Below are 8 crystals of space group Pm-3m. For each, lattice parameter a and maximum zone-centre phonon frequency without LO shift were calculated with PBE, using SIESTA.

```
crystal	a (Å)	max. phonon at Γ, no LO shift (cm⁻¹)
Lu3PbS4	5.5658	256.70
Mg3ZnS4	5.2243	305.48
ScIn3N4	4.6936	471.21
Sc3TiN4	4.4425	557.17
Mg3NF3	4.2872	559.37
Li3InB	4.3661	620.76
Cr3GaN	3.8252	661.26
LaB6	4.1782	1300.30
```

LaB6 has the highest maximum zone-centre phonon frequency without LO shift in the table, 1300.30 cm⁻¹. The lowest maximum zone-centre phonon frequency without LO shift belongs to Lu3PbS4, with 256.70 cm⁻¹. Crystals with a higher maximum zone-centre phonon frequency without LO shift mostly have a smaller lattice parameter a. Compare Li3InB and Mg3NF3. For Li3InB, the maximum zone-centre phonon frequency without LO shift is 620.76 cm⁻¹, for Mg3NF3 it is 559.37 cm⁻¹. So the maximum zone-centre phonon frequency without LO shift of Li3InB is higher. But the lattice parameter a of Li3InB, 4.3661 Å, is larger than that of Mg3NF3, 4.2872 Å.